For 17 point defects in crystals that contain silicon, the outward shift of the neighbours, maximum shift of a host atom and defect formation energy were calculated with PET-OMAD-S, using UPET 0.3.1, and are given below.

| crystal | crystal structure | defect | mean outward shift of neighbours (Å) | max. shift of a host atom (Å) | defect formation energy (eV) |
|---|---|---|---|---|---|
| SnGeSiC | P3m1 | Sn vacancy, cell of 35 atoms | 0.33 | 0.46 | 4.134 |
| Si2GeC | P3m1 | Si-on-C antisite, cell of 36 atoms | 0.29 | 0.31 | −0.392 |
| MoSiC2 | P3m1 | Mo vacancy (site 2 of 2), cell of 31 atoms | 0.10 | 0.20 | 3.524 |
| Pd6Si2Ge | P3 | Si vacancy (site 1 of 2), cell of 26 atoms | 0.05 | 0.25 | 2.671 |
| Ta2W2Si5Ge3 | Pm | Ge-on-Si antisite (site 4 of 5), cell of 24 atoms | 0.02 | 0.03 | 0.501 |
| PtIrSi2 | P2_1/m | Pt-on-Ir antisite, cell of 32 atoms | 0.02 | 0.06 | 0.004 |
| Cr3Si | Pm-3n | Cr-on-Si antisite, cell of 32 atoms | 0.00 | 0.02 | 2.471 |
| Zr2WSi2 | P4/mbm | Si vacancy, cell of 29 atoms | −0.03 | 0.10 | 3.328 |
| WMoSi4 | Cmmm | Mo vacancy, cell of 35 atoms | −0.03 | 0.05 | 3.829 |
| HfTiSi4 | Amm2 | Si-on-Hf antisite, cell of 30 atoms | −0.04 | 0.17 | 3.760 |
| Si2Ge3Sn | P3m1 | Si-on-Ge antisite (next to 4 Ge), cell of 24 atoms | −0.04 | 0.04 | 0.073 |
| W3MoSi8 | Pmmm | W vacancy (site 1 of 2), cell of 23 atoms | −0.04 | 0.05 | 3.452 |
| HfTiSi2 | Pmn2_1 | Ti vacancy, cell of 31 atoms | −0.08 | 0.13 | 3.102 |
| TaSiC2 | P6_3mc | C vacancy (4-fold site), cell of 31 atoms | −0.17 | 0.20 | 0.838 |
| SiC | P6_3mc | C-on-Si antisite (site 1 of 2), cell of 32 atoms | −0.19 | 0.21 | 3.255 |
| SiGe2Sn3 | P3m1 | Ge vacancy (next to 1 Ge and 3 Si), cell of 23 atoms | −0.56 | 2.00 | 1.329 |
| Si3Ge7 | Imm2 | Ge vacancy (site 1 of 4), cell of 29 atoms | −0.61 | 2.17 | 2.363 |

No crystal in the table had an outward shift of the neighbours above that of the Sn vacancy in SnGeSiC, which was 0.33 Å, or below that of the Ge vacancy in Si3Ge7, which was −0.61 Å. The outward shift of the neighbours and the maximum shift of a host atom appeared unrelated across the table.

Defect energies were for neutral defects, with atoms exchanged with the pure elements.